## Overview of crystals of space group P-3m1 with calculated elastic constant C12, static permittivity and elastic constant C44

This table gives calculated values, not measured ones: the elastic constant C12, static permittivity and elastic constant C44 of 18 crystals of space group P-3m1, obtained with PBEsol in the unnamed code.

| crystal | C12 (GPa) | static relative permittivity | C44 (GPa) |
|---|---|---|---|
| Rb4NbGaF12 | 13.67 | 7 | 2 |
| Cs2LiGaH6 | 15.02 | 9 | 11 |
| SrPb2F6 | 56.34 | 20 | 29 |
| Ba3SeS2 | 24.71 | 14 | 34 |
| Ba2MgS3 | 42.72 | 17 | 34 |
| SrCaO2 | 73.46 | 15 | 37 |
| Y2Se3 | 55.34 | 23 | 38 |
| SrCd2F6 | 73.10 | 9 | 40 |
| Sr3SeS2 | 25.84 | 12 | 41 |
| Sr2MgS3 | 40.09 | 13 | 41 |
| Y2S3 | 67.55 | 20 | 44 |
| Y2InN3 | 105.81 | 43 | 81 |
| Y2O3 | 149.42 | 20 | 87 |
| Lu2O3 | 158.25 | 21 | 88 |
| Sc2GaN3 | 132.07 | 46 | 99 |
| Ba3TiSn2O9 | 94.13 | 32 | 100 |
| Sc2InN3 | 112.02 | 45 | 103 |
| Sc2AlN3 | 124.95 | 37 | 147 |

Crystals with a higher elastic constant C44 mostly have a higher static permittivity as well. Sr3SeS2 departs from this tendency: its elastic constant C44 is higher than that of SrPb2F6 (41 GPa against 29 GPa), yet its static permittivity is lower (12 against 20). The static permittivity ranges from 7 for Rb4NbGaF12 to 46 for Sc2GaN3. For the 4 crystals that contain nitrogen, the mean static permittivity comes to 43. The remaining crystals average 17.